Elastic constant C44 and elastic constant C13 across crystals that contain cobalt

Below you'll find 10 crystals that contain cobalt with their elastic constant C44 and elastic constant C13. These are calculated values. The method was PET-OMat-S, run in UPET.

| crystal | structure | C44 (GPa) | C13 (GPa) |
|---|---|---|---|
| VCoSi | P-62m | 130.35 | 155 |
| CoNiCu2 | I-4m2 | 96.95 | 147 |
| MnCoNi3Pd3 | P-4m2 | 94.99 | 121 |
| Ta3Co7W3 | R3m | 86.67 | 144 |
| Mg2Fe3Co3C2 | P4mm | 77.64 | 66 |
| Hf2CoPd3Si4 | P-4m2 | 68.80 | 131 |
| Fe3Co7 | P3m1 | 64.78 | 20 |
| ScTaMnCo | P4mm | 56.25 | 82 |
| CdCo4O5 | I-4m2 | 43.68 | 109 |
| In2Co2Au | P3m1 | 34.35 | 56 |

Crystals with a higher elastic constant C13 mostly have a higher elastic constant C44 as well. It is a tendency, not a strict rule. Compare CdCo4O5 with Mg2Fe3Co3C2. CdCo4O5 has the higher elastic constant C13 of the two, 109 GPa against 66 GPa. Its elastic constant C44 is still lower, 43.68 GPa against 77.64 GPa.